# Computed band gap and formation energy of crystals that contain antimony

Let's look at 9 crystals that contain antimony. We use GPAW 26.7.0 with r2SCAN+D3(BJ) to calculate their band gap and formation energy, and the table sums them up. We work out the mean atomic mass from the formula, so it isn't a result of the calculations.

```
crystal             mean atomic mass (u)  band gap (eV)  formation energy (eV/atom)
Sb2AsTe2 (C2/m)                   114.73           0.00                       -0.05
Sb4Te3Se3 (P2/m)                  110.68           0.00                       -0.18
VSbS4 (P2/m)                       50.16           0.00                       -0.66
VSb2S6 (R3)                        54.09           0.00                       -0.44
GaSb3Te2Se4 (Cm)                  100.61           0.29                       -0.26
Sb2Te3 (Pnma)                     125.26           0.63                       -0.10
In2SbI (P6_3mc)                   119.58           0.68                       -0.24
Sb8TeSe5S6 (Pm)                    84.44           0.90                       -0.31
AlSb (zinc blende)                 74.37           1.50                       -0.24
```

Band gap goes up and down with no clear relation to mean atomic mass in these crystals.